The band gaps of 13 crystals that contain iodine follow. They were calculated with GPAW 26.7.0, using MS2. Structures: relaxed first with r2SCAN, a separate method. Mean atomic mass comes from the chemical formula alone, not from the calculations.

\begin{tabular}{lrr}
\hline
crystal & mean atomic mass (u) & band gap (eV) \\
\hline
CsSnIBrCl (P4/mmm) & 99 & 0.25 \\
Na2PdI6 (I4/mmm) & 102 & 0.33 \\
Cs2PdI6 (I4/mmm) & 126 & 0.83 \\
TlGeI3 (R3m) & 132 & 0.98 \\
KGeI3 (R3m) & 98 & 1.04 \\
NaGeI3 (R3m) & 95 & 1.08 \\
CsPbIBr2 (Amm2) & 125 & 1.47 \\
TlPbI3 (Cmcm) & 158 & 2.32 \\
KTlPb2I6 (C2/m) & 142 & 2.42 \\
KTlPb2I6 (Amm2) & 142 & 2.48 \\
CsAg2IBrCl (Amm2) & 98 & 2.55 \\
Na2HgI4 (I-4) & 108 & 2.70 \\
Na3ScI4F2 (I4/mmm) & 66 & 3.13 \\
\hline
\end{tabular}

Na3ScI4F2 has the largest band gap in the table, 3.13 eV. CsSnIBrCl has the smallest band gap, 0.25 eV. The band gap does not predict the mean atomic mass here. No clear tendency is visible. The calculations describe each crystal but not its preparation. Some of these crystals are purely theoretical.